Table of formation energy and mean nearest-neighbour distance: crystals of four elements

The table lists the formation energy and mean nearest-neighbour distance of 15 crystals of four elements, calculated with r2SCAN in VASP 6.6.1.

```json
[
  {"crystal": "BaSr2PbO", "structure": "P4/mmm", "formation energy (eV/atom)": -1.60, "mean nearest-neighbour distance (Å)": 2.860},
  {"crystal": "HgPbTeS", "structure": "Pmm2", "formation energy (eV/atom)": -0.28, "mean nearest-neighbour distance (Å)": 2.773},
  {"crystal": "Zn3Cd3Te4Se2", "structure": "Pm", "formation energy (eV/atom)": -0.61, "mean nearest-neighbour distance (Å)": 2.609},
  {"crystal": "ScTaGa2Pt2", "structure": "Pmc2_1", "formation energy (eV/atom)": -0.80, "mean nearest-neighbour distance (Å)": 2.591},
  {"crystal": "ZrTi2VSi4", "structure": "Pmmm", "formation energy (eV/atom)": -0.43, "mean nearest-neighbour distance (Å)": 2.581},
  {"crystal": "Ti2V2PdSi3", "structure": "Pmmm", "formation energy (eV/atom)": -0.48, "mean nearest-neighbour distance (Å)": 2.555},
  {"crystal": "CsRbCu2S4", "structure": "Amm2", "formation energy (eV/atom)": -0.70, "mean nearest-neighbour distance (Å)": 2.510},
  {"crystal": "ZrPt3Si2Ge2", "structure": "Pm", "formation energy (eV/atom)": -0.53, "mean nearest-neighbour distance (Å)": 2.486},
  {"crystal": "Zn4SiGe3As8", "structure": "C2", "formation energy (eV/atom)": -0.20, "mean nearest-neighbour distance (Å)": 2.396},
  {"crystal": "NaMgAlS3", "structure": "C2/c", "formation energy (eV/atom)": -1.27, "mean nearest-neighbour distance (Å)": 2.334},
  {"crystal": "CaMgNF", "structure": "I-4m2", "formation energy (eV/atom)": -2.04, "mean nearest-neighbour distance (Å)": 2.248},
  {"crystal": "Sr2SnPbO6", "structure": "I4/m", "formation energy (eV/atom)": -2.21, "mean nearest-neighbour distance (Å)": 2.177},
  {"crystal": "CaCdSn2O6", "structure": "R3", "formation energy (eV/atom)": -2.10, "mean nearest-neighbour distance (Å)": 2.099},
  {"crystal": "Ca2TiSnO6", "structure": "Pmm2", "formation energy (eV/atom)": -2.90, "mean nearest-neighbour distance (Å)": 2.026},
  {"crystal": "TiTa2NbO8", "structure": "Cmmm", "formation energy (eV/atom)": -2.97, "mean nearest-neighbour distance (Å)": 2.005}
]
```

- Crystals with a higher formation energy mostly have a larger mean nearest-neighbour distance as well.
- The tendency fails for Zn4SiGe3As8 and BaSr2PbO. Although Zn4SiGe3As8 has the higher formation energy, -0.20 eV/atom against -1.60 eV/atom, its mean nearest-neighbour distance of 2.396 Å is smaller than the 2.860 Å of BaSr2PbO.
- For the rest of the table the mean formation energy is -0.73 eV/atom, compared with -2.36 eV/atom for the 5 crystals that contain oxygen.